This page collects the minimum direct gaps of 12 crystals that contain calcium, as calculated with PBE in CP2K 2026.2. The mean atomic mass is not a calculated result. It follows directly from the chemical formula.

```
crystal      structure  minimum direct gap (eV)  mean atomic mass (u)
CaF2          fluorite                    7.291                  26.0
CaCdF4          P4/mmm                    4.232                  38.1
SrCaHf2O6         Pmm2                    4.184                  58.1
Ca2SbPO6         Fm-3m                    3.123                  32.9
BaCaYNbO6        F-43m                    2.996                  45.5
SrCaTi2O6         P4mm                    2.448                  31.9
BaCaTi2O6         I4mm                    2.080                  36.9
Na4CaTe2Cl2     I4/mmm                    1.320                  50.9
SrCaPt3O8          R3m                    0.856                  64.7
Ba3CaH8          Pm-3m                    0.511                  38.3
Ba2CaWS6          I4/m                    0.469                  69.1
SrCaSn            Pnma                    0.317                  82.1
```

The minimum direct gap ranges from 0.317 eV for SrCaSn up to 7.291 eV for CaF2. The minimum direct gap and the mean atomic mass run roughly against each other in this table, in that a larger minimum direct gap usually comes with a lower mean atomic mass. One exception is SrCaHf2O6 against BaCaTi2O6: SrCaHf2O6 has the larger minimum direct gap (4.184 eV against 2.080 eV), yet its mean atomic mass is higher, at 58.1 u compared with 36.9 u. Likewise, CaCdF4 and SrCaTi2O6 do not follow the trend. The minimum direct gap of CaCdF4 is larger, at 4.232 eV against 2.448 eV for SrCaTi2O6, yet the mean atomic mass of CaCdF4, 38.1 u, is higher than that of SrCaTi2O6, 31.9 u.